# Calculated effective hole mass, shear modulus, effective electron mass and density of crystals that contain magnesium

Below are 6 crystals that contain magnesium with their effective hole mass, shear modulus, effective electron mass and density, all computed with HSE06 using the unnamed plane-wave code.

```json
[
  {"crystal": "MgZn3C4N8 (R-3m)", "hole mass (mₑ)": 0.7, "shear modulus (GPa)": 33.5, "electron mass (mₑ)": 0.590, "density (g/cm³)": 3.657},
  {"crystal": "MgBe7C4 (P-43m)", "hole mass (mₑ)": 0.3, "shear modulus (GPa)": 153.1, "electron mass (mₑ)": 0.281, "density (g/cm³)": 2.508},
  {"crystal": "Mg2GaAgSe4 (I-42m)", "hole mass (mₑ)": 0.6, "shear modulus (GPa)": 18.1, "electron mass (mₑ)": 0.172, "density (g/cm³)": 4.368},
  {"crystal": "CaMgGaAgSe4 (I-4)", "hole mass (mₑ)": 1.9, "shear modulus (GPa)": 11.6, "electron mass (mₑ)": 0.196, "density (g/cm³)": 4.153},
  {"crystal": "MgSn3C4N8 (R-3m)", "hole mass (mₑ)": 0.5, "shear modulus (GPa)": 25.6, "electron mass (mₑ)": 0.550, "density (g/cm³)": 3.774},
  {"crystal": "Mg2C (antifluorite)", "hole mass (mₑ)": 0.4, "shear modulus (GPa)": 88.6, "electron mass (mₑ)": 0.259, "density (g/cm³)": 2.537}
]
```

MgBe7C4 has the highest shear modulus in the table (153.1 GPa), and CaMgGaAgSe4 has the lowest shear modulus (11.6 GPa). Crystals with a higher density tend to have a lower shear modulus. Not every pair fits. Although the density of Mg2GaAgSe4 is higher than that of CaMgGaAgSe4 (4.368 g/cm³, 4.153 g/cm³), its shear modulus, 18.1 GPa, is higher than the 11.6 GPa of CaMgGaAgSe4.